The following table gives the minimum direct gap, surface energy and mean nearest-neighbour distance of 10 films that contain gallium, as calculated with PBE in VASP 6.6.1.

| crystal | crystal structure | film | minimum direct gap (eV) | surface energy (J/m²) | mean nearest-neighbour distance (Å) |
|---|---|---|---|---|---|
| Al3Ga2Sb5(11-20) | R3m | 8.8 Å | 1.106 | 0.490 | 2.68 |
| Ga4CdAs4Se(11-20) | R3m | 8.2 Å | 1.126 | 0.460 | 2.48 |
| Ga2SbP(100) | Pmn2_1 | 8.3 Å | 1.575 | 0.375 | 2.43 |
| GaAuTeS(11-20) | R3m | 6.4 Å | 0.468 | 0.154 | 2.39 |
| Ga3AsP2(010) | Imm2 | 11.8 Å | 1.315 | 0.738 | 2.39 |
| BaLaGaO4(100) | I4mm | 9.9 Å | 2.047 | 0.812 | 2.14 |
| Al2GaAs2N(100) | Imm2 | 5.7 Å | 0.772 | 0.675 | 2.08 |
| Ga2InN3(010) | Cm | 10.0 Å | 0.893 | 1.404 | 1.96 |
| GaAl3N4(010) | Cm | 4.7 Å | 1.753 | 2.152 | 1.84 |
| AlGaB2N4(11-20) | P3m1 | 4.3 Å | 1.519 | 1.120 | 1.58 |

- In most cases, a higher surface energy was accompanied by a smaller mean nearest-neighbour distance.
- A comparison of Al3Ga2Sb5(11-20) and GaAuTeS(11-20) gave a contrary result: Al3Ga2Sb5(11-20) had a higher surface energy (0.490 J/m², against 0.154 J/m² for GaAuTeS(11-20)), but its mean nearest-neighbour distance was larger (2.68 Å, against 2.39 Å).
- A mean surface energy of 1.338 J/m² was found for the 4 crystals that contain nitrogen, and one of 0.505 J/m² for the rest.